This table lists the gap between filled and empty levels and maximum atomic spin moment of 15 point defects in crystals that contain iodine, calculated with PBEsol in VASP.

```
crystal	crystal structure	defect	gap between filled and empty levels (eV)	max. spin moment of an atom (μB)
FePI	Pmn2_1	Fe-on-P antisite, cell of 24 atoms	0.3	2.66
LiAg3I4	P-43m	Pd-doped, cell of 32 atoms	0.0	0.44
CaH12I2O6	P321	S-doped, cell of 42 atoms	0.5	0.42
KI	Immm	6.25% Te, −2.25% biaxial strain in the (110) plane	0.2	0.41
CdI2	–	7.14% S, sheet	0.2	0.39
BaSrIClF2	Pm	25% Te	0.3	0.39
K2PtI6	P4/mnc	Te-doped, cell of 36 atoms	0.0	0.36
Cs2PtIBr3	Amm2	Te-doped, cell of 28 atoms	0.1	0.33
KICl2	P2_1/c	I vacancy (2-fold site), cell of 31 atoms	0.3	0.29
K4ICl3	Pm-3m	K vacancy (next to 4 Cl and 2 I), cell of 31 atoms	0.6	0.28
Na3LiI4	P-43m	Cd-doped, cell of 32 atoms	0.2	0.27
CaMgAsI	Pmm2	Ge-doped, cell of 32 atoms	0.5	0.27
Ca2AsI	P3m1	11.1% Sn	0.0	0.25
CsKIBr	Pmm2	K vacancy, +1% biaxial strain in the (100) plane, cell of 31 atoms	0.0	0.07
MgI2	–	I vacancy, sheet, cell of 35 atoms	0.7	0.03
```

There is no clear connection between the gap between filled and empty levels and the maximum atomic spin moment for these crystals. The Fe-on-P antisite in FePI comes out on top for maximum atomic spin moment with 2.66 μB, while the I vacancy in MgI2 sits at the bottom with 0.03 μB.